## Films with (010) faces that contain oxygen compared by ionisation energy and band gap

This table holds calculated values of ionisation energy and band gap for 12 films with (010) faces that contain oxygen. The calculations used PBE and were run in the unnamed plane-wave code.

| crystal | crystal structure | film | ionisation energy (eV) | band gap (eV) |
|---|---|---|---|---|
| TiO2(010) | Pbca | 9.3 Å | 7.9 | 2.677 |
| ZrTi3O8(010) | Cmmm | 10.0 Å | 7.1 | 1.546 |
| ZrO2(010) | – | 10 Å, O at the surface | 7.0 | 3.236 |
| Zr3HfO8(010) | Immm | 10.4 Å | 6.9 | 2.564 |
| MgZn2O3(010) | Cmc2_1 | 17.0 Å | 6.2 | 1.615 |
| MgCd3O4(010) | Cm | 7.1 Å | 5.8 | 1.121 |
| YTaPb2O6(010) | Amm2 | 12.4 Å | 5.7 | 2.527 |
| Ta2O5(010) | Pmmn | 6.6 Å | 5.6 | 2.027 |
| BaAu2PbO4(010) | C2/m | 3.8 Å | 5.4 | 0.533 |
| Cd2SiO4(010) | Pbam | 14.6 Å | 5.2 | 0.580 |
| TaAlN2O(010) | Cc | 9.2 Å | 5.1 | 1.325 |
| ZnCd3O4(010) | C2/m | 4.9 Å | 4.9 | 0.000 |

Crystals with a higher ionisation energy mostly have a larger band gap as well. ZrTi3O8(010) and YTaPb2O6(010) go against this tendency. ZrTi3O8(010) has the higher ionisation energy (7.1 eV against 5.7 eV), yet its band gap, 1.546 eV, is smaller than that of YTaPb2O6(010), 2.527 eV. Crystals that contain cadmium (3 in the table) reach a mean band gap of 0.567 eV, compared with 2.006 eV for the rest.